Computed substitution energy and maximum atomic spin moment for phosphorus-doped crystals

We calculated the substitution energy and maximum atomic spin moment of 9 phosphorus-doped crystals with PBE in Quantum ESPRESSO, and the results are listed below.

| crystal | crystal structure | defect | substitution energy (eV) | max. spin moment of an atom (μB) |
|---|---|---|---|---|
| LiO | P6_3/mmc | P-doped, cell of 32 atoms | 3.3 | 0.126 |
| InHO2 | Pmn2_1 | P-doped, cell of 32 atoms | 5.6 | 0.222 |
| Al2O3 | R-3c | P-doped, cell of 40 atoms | 9.7 | 0.299 |
| GaInO3 | P6_3/mmc | P-doped, cell of 30 atoms | 5.5 | 0.309 |
| MgGe2O5 | Pc | P-doped, cell of 32 atoms | 4.9 | 0.343 |
| Sr2HfTiO6 | I4/m | P-doped, cell of 40 atoms | 7.2 | 0.343 |
| GeO2 | P4_2/mnm | P-doped, cell of 24 atoms | 6.4 | 0.372 |
| SiGeO4 | C222_1 | P-doped, cell of 24 atoms | 5.0 | 0.376 |
| TaNbO5 | Pmn2_1 | P-doped, cell of 28 atoms | 6.2 | 0.460 |

Sorting by substitution energy leaves the maximum atomic spin moment scattered without a clear pattern. Of all the crystals in the table, P-doped Al2O3 has the highest substitution energy at 9.7 eV, while P-doped LiO has the lowest substitution energy at 3.3 eV. The defect energies are for neutral defects, with atoms exchanged with the pure elements.